Calculations with HSE06 in the unnamed plane-wave code were carried out for 16 crystals that contain platinum, and the resulting volume per atom and Debye temperature are tabulated below. Values of the mean atomic mass derive from the formula rather than from the calculations.

| crystal | volume per atom (Å³) | elastic Debye temperature (K) | mean atomic mass (u) |
|---|---|---|---|
| PtPb2 (fluorite) | 25.468 | 133.81 | 203 |
| PtPb (NiAs type) | 22.019 | 182.85 | 201 |
| CoPtCl6 (R-3) | 21.416 | 262.66 | 58 |
| PtGe2 (Pnnm) | 17.521 | 313.43 | 113 |
| Ta3Pt (Pm-3n) | 17.195 | 329.28 | 184 |
| Ta4NiPt (I422) | 16.503 | 343.41 | 163 |
| TiPtGe (half-Heusler) | 17.375 | 345.25 | 105 |
| CoPtH6 (R-3) | 7.233 | 346.54 | 33 |
| Pt3Re (I4/mmm) | 14.756 | 363.56 | 193 |
| Co3Pt (Cu3Au type) | 12.725 | 370.46 | 93 |
| PdPtSi2 (Pmn2_1) | 14.771 | 380.79 | 89 |
| NbAl5Pt2 (I4/mmm) | 15.309 | 387.09 | 77 |
| PtSi2 (Pnnm) | 15.748 | 414.69 | 84 |
| Ta2Al3Pt (P6_3/mmc) | 15.367 | 428.73 | 106 |
| Nb2PtSi2 (Immm) | 15.139 | 468.49 | 87 |
| Nb2Al3Pt (P6_3/mmc) | 15.486 | 489.83 | 77 |

The highest Debye temperature in the table is found for Nb2Al3Pt (489.83 K), the lowest for PtPb2 (133.81 K). A tendency is seen for the volume per atom to be smaller in crystals whose Debye temperature is higher. An exception is Nb2Al3Pt: its Debye temperature is higher than that of CoPtH6 (489.83 K against 346.54 K), yet its volume per atom is larger (15.486 Å³ against 7.233 Å³). A similar Debye temperature does not imply a similar volume per atom: TiPtGe and CoPtH6 have 345.25 K and 346.54 K but 17.375 Å³ and 7.233 Å³.